The table lists maximum gap near the Fermi level, change in volume per atom and distance to the site's neighbours for 7 point defects in crystals that contain boron. All values were calculated with PBEsol in VASP.

```
crystal    crystal structure                      defect  max. gap near the Fermi level (eV)  change in volume (%)  mean distance to neighbours (Å)
B6AsP5                    Cm                      20% Si                                0.39                   1.4                            2.036
AlBAs2            I2_12_12_1  Te-doped, cell of 32 atoms                                0.60                   1.2                            2.333
B3AsP2                  Pmm2  Si-doped, cell of 24 atoms                                0.72                   3.9                            2.216
BAs              zinc blende  Ga-doped, cell of 32 atoms                                1.00                   3.6                            2.315
GaB2N3                  Imm2   S-doped, cell of 30 atoms                                2.00                   4.9                            1.929
Al3InB2N6                 P1                     5.56% O                                2.36                   0.5                            1.633
BN                  wurtzite                     4.17% C                                4.57                   0.6                            1.577
```

As a rule, the distance to the site's neighbours is smaller in crystals whose maximum gap near the Fermi level is larger. Ga-doped BAs and B6AsP5 with 20% Si are an example of an exception. Although the maximum gap near the Fermi level of Ga-doped BAs is larger, at 1.00 eV against 0.39 eV, its distance to the site's neighbours is larger, at 2.315 Å against 2.036 Å.

Of the crystals in the table, 3 contain nitrogen. Their mean distance to the site's neighbours is 1.713 Å. For the rest the mean is 2.225 Å. For Te-doped AlBAs2, the distance to the site's neighbours is 2.333 Å. No other crystal in the table reaches this value. At the other end, BN with 4.17% C has the smallest distance to the site's neighbours, 1.577 Å.